Calculated band gap and maximum zone-centre phonon frequency without LO shift of crystals of four elements

Listed here are the band gap and maximum zone-centre phonon frequency without LO shift of 7 crystals of four elements, as obtained from LDA calculations run in SIESTA.

\begin{tabular}{lrrr}
\hline
crystal & structure & band gap (eV) & max. phonon at Γ, no LO shift (cm⁻¹) \\
\hline
HfSnSe2S2 & P2/m & 0.000 & 308.67 \\
HfSnSe2S2 & Pm & 0.000 & 314.02 \\
GaBAsN & P-6m2 & 0.709 & 930.36 \\
CaAg2GeO4 & I-42m & 0.347 & 703.96 \\
Ca2ZrPbO6 & P4/mmm & 1.954 & 841.77 \\
Sr2SnPbO6 & I4/m & 0.816 & 698.90 \\
LiAgPtSn & F-43m & 0.000 & 347.54 \\
\hline
\end{tabular}

As a rule, the maximum zone-centre phonon frequency without LO shift is higher where the band gap is larger, though the rule is not strict. One exception is Ca2ZrPbO6. Its band gap is larger than that of GaBAsN (1.954 eV against 0.709 eV), and still its maximum zone-centre phonon frequency without LO shift, at 841.77 cm⁻¹, is lower than that of GaBAsN, at 930.36 cm⁻¹. The 3 crystals that contain oxygen have a mean band gap of 1.039 eV. For the others, the mean is 0.177 eV.

Band gaps calculated with LDA are usually smaller than measured ones. A word of caution: some of the crystals listed here exist only on paper, and calculations of this kind do not show whether all of them can be made.